For 9 crystals of two elements, the table gives the minimum direct gaps as obtained from WC calculations carried out with ABINIT. These calculations start from structures relaxed with PBEsol, not with the method used for the properties themselves. The mean atomic mass in the table is not a result of the calculations but follows directly from the chemical formula.

```
crystal    structure  mean atomic mass (u)  minimum direct gap (eV)
Y2O3            R-3c                  45.2                    4.567
CO2           P3_221                  14.7                    6.347
SiO2          P3_221                  20.0                    6.031
Ta2O5         I4/mmm                  63.1                    1.612
SiO2          P6_222                  20.0                    5.803
SiC         wurtzite                  20.0                    3.891
Ta2O5           Pmm2                  63.1                    2.625
Lu2O3           R-3c                  79.6                    3.952
SiC      zinc blende                  20.0                    4.499
```

Of the crystals listed, CO2 has the largest minimum direct gap, 6.347 eV, and Ta2O5 (I4/mmm) the smallest, 1.612 eV. There is a general tendency in the table for the minimum direct gap to be smaller when the mean atomic mass is higher. Y2O3 and SiC (wurtzite) show that the rule can fail. The mean atomic mass is higher for Y2O3 (45.2 u) than for SiC (wurtzite) (20.0 u), whereas the minimum direct gap is larger for Y2O3 (4.567 eV) than for SiC (wurtzite) (3.891 eV).